**Films with (0001) faces that contain titanium, calculated density of states near the Fermi level and work function**

Listed here are 8 films with (0001) faces that contain titanium and their density of states near the Fermi level and work function, each value calculated by GPAW 26.7.0 with PBE. Relaxation of the structures was done earlier, with PBEsol.

```
crystal        crystal structure                     film  DOS within 0.2 eV of the Fermi level (states/eV per atom)  work function (eV)
TiNb(0001)                     –   9 Å, Nb at the surface                                                        1.8                4.82
TiTa(0001)                     –   9 Å, Ta at the surface                                                        1.7                4.95
Ti(0001)                  P6/mmm                   13.0 Å                                                        1.3                3.69
TiAg(0001)                     –   9 Å, Ag at the surface                                                        1.1                3.88
Ti11Ta2(0001)                  –  12 Å, Ta at the surface                                                        1.1                3.42
Ti11Nb2(0001)                  –  12 Å, Nb at the surface                                                        1.0                3.37
TiW2(0001)             CdI2 type                   16.5 Å                                                        1.0                4.04
Zr2Ti11(0001)                  –  12 Å, Zr at the surface                                                        0.9                2.86
```

The density of states near the Fermi level of TiNb(0001), 1.8 states/eV per atom, is the highest in the table. That of Zr2Ti11(0001), 0.9 states/eV per atom, is the lowest. On the whole, work function follows density of states near the Fermi level: the higher the density of states near the Fermi level, the larger the work function, with exceptions. Ti(0001) and TiW2(0001) go against this: Ti(0001) has the higher density of states near the Fermi level (1.3 states/eV per atom against 1.0 states/eV per atom) but the smaller work function (3.69 eV against 4.04 eV).